The following table gathers calculated values of the magnetocrystalline anisotropy per volume and maximum zone-centre phonon frequency without LO shift for 15 crystals that contain cobalt. All of them come from PBEsol calculations carried out in VASP 6.6.1.

```
crystal   structure  magnetic anisotropy per volume, positive for an easy axis (MJ/m³)  max. phonon at Γ, no LO shift (cm⁻¹)
FeCoNiPt       Pmmm                                                               7.68                                 249.5
Co2NiPt      P4/mmm                                                               4.56                                 249.3
CoNi2     CdI2 type                                                               1.54                                 281.8
Mn2Al3Co     P4/mmm                                                               1.41                                 377.3
MnFe2Co      P4/mmm                                                               0.13                                 230.6
Ti2Al5Co     P4/mmm                                                               0.06                                 394.1
Sc2AlCo      P4/mmm                                                               0.03                                 285.9
Sc2GaCo      P4/mmm                                                               0.02                                 278.5
Sc2CoSn      P4/mmm                                                               0.01                                 258.5
TiCo      CsCl type                                                               0.00                                 236.6
CoPt7         Fm-3m                                                               0.00                                 211.1
Fe2CoGe       F-43m                                                               0.00                                 265.2
MnAlCo2     Heusler                                                               0.00                                 359.7
Sc2InCo      P4/mmm                                                              -0.02                                 258.4
FeCo2Pd      P4/mmm                                                              -0.35                                 262.5
```

In this set, no crystal exceeds FeCoNiPt in magnetocrystalline anisotropy per volume (7.68 MJ/m³), and none falls below FeCo2Pd (-0.35 MJ/m³). Knowing the maximum zone-centre phonon frequency without LO shift of a crystal here tells us little about its magnetocrystalline anisotropy per volume, since the two do not appear to be related in any clear way. Averaged over the 3 crystals that contain nickel, the magnetocrystalline anisotropy per volume is 4.59 MJ/m³, compared with 0.11 MJ/m³ for the remaining ones. Along Sc2AlCo 0.03 MJ/m³, Sc2GaCo 0.02 MJ/m³, Sc2InCo -0.02 MJ/m³, in which one element descends its group of the periodic table, the magnetocrystalline anisotropy per volume goes down with every step.